**A table of gap between filled and empty levels and maximum atomic spin moment for point defects in crystals that contain oxygen**

This table covers 12 point defects in crystals that contain oxygen. For each, it gives the gap between filled and empty levels and maximum atomic spin moment, calculated with HSE06 in VASP. Structural relaxation was done separately, with PBEsol.

```
crystal	crystal structure	defect	gap between filled and empty levels (eV)	max. spin moment of an atom (μB)
TiGe3O8	C2/m	12.5% N	2.893	0.64
SiCO4	P2_1	Ga-doped, cell of 24 atoms	0.604	0.47
SnSiO4	Cmmm	N-doped, cell of 24 atoms	2.609	0.59
ZrHfTi2O8	Pm	Ti vacancy (site 1 of 2), cell of 23 atoms	1.985	0.90
Cr2CoO4	spinel	Cr-on-Co antisite, cell of 28 atoms	1.885	3.60
HfSnO4	Cmmm	Sn vacancy, +3% biaxial strain in the (001) plane, cell of 23 atoms	0.104	0.71
CaCdMo2O8	I-4	Ta-doped, cell of 24 atoms	0.000	0.17
MgZn3O4	Pm	12.5% N	1.054	0.52
Mn3O4	I4_1/amd	Sn-doped, cell of 28 atoms	0.000	4.43
ScAlBi2O6	R3	Sn-doped, cell of 30 atoms	0.859	0.39
SiGeO4	C2	Ga-doped, cell of 36 atoms	0.473	0.28
YScTa2O8	P2	Y-on-Ta antisite (site 2 of 2), cell of 24 atoms	0.744	0.61
```

We find no clear link between maximum atomic spin moment and gap between filled and empty levels in these crystals. Sn-doped Mn3O4 has the largest maximum atomic spin moment, 4.43 μB. Ta-doped CaCdMo2O8 has the smallest maximum atomic spin moment, 0.17 μB.